The table lists 11 crystals that contain tungsten with their longitudinal speed of sound, volume per atom, transverse speed of sound and density. We calculate all values with LDA in the unnamed plane-wave code.

```
crystal          longitudinal speed of sound (km/s)  volume per atom (Å³)  transverse speed of sound (km/s)  density (g/cm³)
HfWO4 (Cmmm)                                  5.965                11.585                               2.7           10.185
W3Mo5N8 (Pmm2)                                7.732                 9.707                               4.4           12.224
WGe2 (I4/mmm)                                 5.675                14.613                               3.5           12.466
WMo (Cmme)                                    5.757                15.249                               3.1           15.234
WO3 (ReO3 type)                               7.856                13.463                               4.4            7.149
W2MoSn6 (C222)                                4.739                18.733                               2.6           11.582
WMo2Sn6 (C222)                                4.918                18.718                               2.8           10.724
WMo (CsCl type)                               5.755                15.243                               3.1           15.239
Ca2WMoO8 (I-4)                                4.997                12.168                               2.4            5.549
WSi2 (I4/mmm)                                 7.123                13.142                               4.5           10.108
WSiGe (Cmme)                                  6.341                13.879                               4.0           11.348
```

The transverse speed of sound and the longitudinal speed of sound tend to rise together. A higher transverse speed of sound usually goes with a higher longitudinal speed of sound. HfWO4 has a transverse speed of sound of 2.7 km/s and a longitudinal speed of sound of 5.965 km/s. WGe2 has a higher transverse speed of sound, 3.5 km/s. Its longitudinal speed of sound, 5.675 km/s, is nonetheless lower. This pair goes against the trend.

At the top of the transverse speed of sound scale stands WSi2, with 4.5 km/s. At the bottom stands Ca2WMoO8, with 2.4 km/s. The mean transverse speed of sound is 3.1 km/s for the 6 crystals that contain molybdenum and 3.8 km/s for all others.